## Band gap and formation energy of crystals of space group P1

The band gap and formation energy shown here were calculated for 10 crystals of space group P1 with VASP at the PBEsol level. The mean atomic masses were not computed but derived from the formulas.

```
crystal         mean atomic mass (u)  band gap (eV)  formation energy (eV/atom)
AlGa2InSb4                     96.04           0.00                       -0.09
In2SbAs                       106.58           0.00                       -0.12
AuPtGe2Sn6                    124.96           0.00                       -0.17
Al4In6SbAs8P                   77.45           0.40                       -0.26
Mg2Ag4Ge2Te5S3                 84.97           0.40                       -0.31
CsK3Se5S                       67.71           0.79                       -0.81
Mg3CdSi2Ge2N8                  31.18           2.45                       -0.85
Nb4AsP3O16                     33.14           2.21                       -2.19
Mg3Ti2ZnSi2O12                 24.11           3.42                       -2.79
Zr7HfO16                       44.71           3.57                       -3.58
```

AlGa2InSb4 has the highest formation energy in the table (-0.09 eV/atom), and Zr7HfO16 has the lowest formation energy (-3.58 eV/atom). Most crystals with a larger band gap have a lower formation energy, with some exceptions. The trend does not always hold. Mg3CdSi2Ge2N8 has a larger band gap than Nb4AsP3O16 (2.45 eV against 2.21 eV), yet its formation energy is higher: -0.85 eV/atom compared with -2.19 eV/atom. Splitting the table by whether the crystals contain oxygen gives a mean formation energy of -2.85 eV/atom for those 3 and -0.37 eV/atom for the others.